Mean nearest-neighbour distance and density of crystals that contain antimony

For 8 crystals that contain antimony, the table reports mean nearest-neighbour distance and density as obtained from calculations with SevenNet-l3i5. These calculations were carried out in SevenNet. The column of mean atomic masses is derived from the formulas, not from the calculations.

| crystal | structure | mean atomic mass (u) | mean nearest-neighbour distance (Å) | density (g/cm³) |
|---|---|---|---|---|
| CoSbS | P2_13 | 70.92 | 2.397 | 7.07 |
| BiSbTe3 | Immm | 142.71 | 3.110 | 7.04 |
| AlGaSbAs | Pmm2 | 73.35 | 2.560 | 4.53 |
| ZnSiSbP | I2_12_12_1 | 61.55 | 2.408 | 4.40 |
| Ga2SbP | P-4m2 | 73.05 | 2.484 | 4.86 |
| Cs2AgSbBr6 | Fm-3m | 97.49 | 3.068 | 4.41 |
| CrSb | NiAs type | 86.88 | 2.745 | 7.04 |
| Al2GaSb3 | P3m1 | 81.49 | 2.689 | 4.50 |

Within this table, the mean atomic mass and the density show no evident correlation. The mean density is 4.63 g/cm³ over the 3 crystals that contain gallium. Over all other crystals it is 5.99 g/cm³. Across the table, the density is highest for CoSbS and lowest for ZnSiSbP. The two values are 7.07 g/cm³ and 4.40 g/cm³.